Lattice parameter b and band gap of crystals of space group P1 that contain sulfur

The table lists the lattice parameter b and band gap of 8 crystals of space group P1 that contain sulfur, calculated with r2SCAN+rVV10 in VASP.

```
crystal     b (Å)  band gap (eV)
Ge4Sn4SeS7   7.59          1.209
Ge2SeS       7.42          1.149
Ge4Sn4Se7S   7.88          1.062
Re2S4Cl5     6.21          1.037
Sn4SeS3      7.51          0.993
W3Te4S2      5.91          0.978
Sn8Se5S3     7.59          0.857
Sn8Se7S      7.63          0.756
```

Sorting by band gap does not bring the lattice parameter b into any recognisable order for this set. At the top of the range of lattice parameter b is Ge4Sn4Se7S with 7.88 Å. At the bottom is W3Te4S2 with 5.91 Å. Although Sn4SeS3 and W3Te4S2 match closely in band gap, at 0.993 eV and 0.978 eV, their lattice parameter b is clearly different, 7.51 Å against 5.91 Å. For the 5 crystals that contain tin, the lattice parameter b averages 7.64 Å. The other crystals average 6.51 Å.